**Crystals that contain strontium: volume per atom, formation energy and maximum atomic spin moment**

The table lists the volume per atom, formation energy and maximum atomic spin moment of 12 crystals that contain strontium. We calculate all values with PBE+U in VASP. Some of these crystals exist only on paper, and calculations like these do not reveal whether all of them can be made.

```
crystal,structure,volume per atom (Å³),formation energy (eV/atom),max. spin moment of an atom (μB)
Sr4VO6,R-3c,15.1,-2.99,0.98
SrV4Cu3O12,C2/m,10.3,-2.09,1.07
Sr2CrAs2O9,P2_1/m,14.4,-2.40,2.21
Sr5Ti4CrO15,Cmmm,12.2,-3.36,2.37
SrV3MnO10,P-1,13.4,-2.39,2.87
Ba2SrCr6O15,C2,12.6,-2.35,2.92
Sr2ZrMnO6,Fm-3m,12.8,-3.12,3.01
Sr4HfMn3O12,Cmmm,12.3,-2.79,3.27
Sr2MnAl3O8,P2_1,14.3,-3.14,3.77
SrFe2As2O8,R-3,13.1,-1.89,3.78
Sr2CrFeO5,Fmm2,14.2,-2.47,4.19
Sr2GdMn3O8,P4/mmm,12.9,-2.71,6.85
```

SrFe2As2O8 has the highest formation energy in the table (-1.89 eV/atom), and Sr5Ti4CrO15 has the lowest formation energy (-3.36 eV/atom). In this table, the formation energy and the volume per atom show no clear relation.